**Calculated isotopically pure lattice thermal conductivity at 300 K, longitudinal speed of sound, Young's modulus and density for crystals that contain germanium**

The table below lists the isotopically pure lattice thermal conductivity at 300 K, longitudinal speed of sound, Young's modulus and density of 7 crystals that contain germanium. All values were calculated with r2SCAN in the unnamed code.

```
crystal     structure  lattice thermal conductivity at 300 K, single isotopes (W/(m K))  longitudinal speed of sound (km/s)  Young's modulus (GPa)  density (g/cm³)
Cu2GeTe3         Imm2                                                               9.4                                 3.8                  65.64              6.0
ZnCu2GeTe4      I-42m                                                              10.4                                 3.9                  67.32              5.9
ZnGeAs2         I-42d                                                              20.4                                 4.9                 108.98              5.3
Si3Ge5          P-43m                                                              80.8                                 6.2                 147.51              4.3
SiGe             R-3m                                                              74.7                                 6.6                 150.77              3.9
Si7Ge5           P3m1                                                              65.1                                 6.8                 153.65              3.7
Si5Ge            P3m1                                                              82.3                                 8.0                 162.18              2.9
```

The ordering by the longitudinal speed of sound is the exact reverse of the ordering by the density in this table. Among these crystals the longitudinal speed of sound is highest for Si5Ge and lowest for Cu2GeTe3, with values of 8.0 km/s and 3.8 km/s. The 4 crystals that contain silicon have a mean longitudinal speed of sound of 6.9 km/s. For the others the mean is 4.2 km/s.